For 8 crystals with the cubic Laves structure I calculated the minimum optical phonon frequency and density of states near the Fermi level with PBEsol, using CP2K. The results are in the table.

```
crystal	min. optical phonon at Γ (cm⁻¹)	DOS within 0.2 eV of the Fermi level (states/eV per atom)
ZrCd2	10.55	1.3
ZrNi2	97.87	1.0
ScNi2	112.38	0.7
HfNi2	88.51	0.6
YAl2	160.00	0.6
CaPd2	72.99	0.6
CaIn2	30.90	0.5
CaGa2	86.44	0.5
```

Taking only the 3 crystals that contain calcium, I get a mean density of states near the Fermi level of 0.5 states/eV per atom, against 0.8 states/eV per atom for all other entries. In this set, knowing the minimum optical phonon frequency of a crystal tells me little about its density of states near the Fermi level.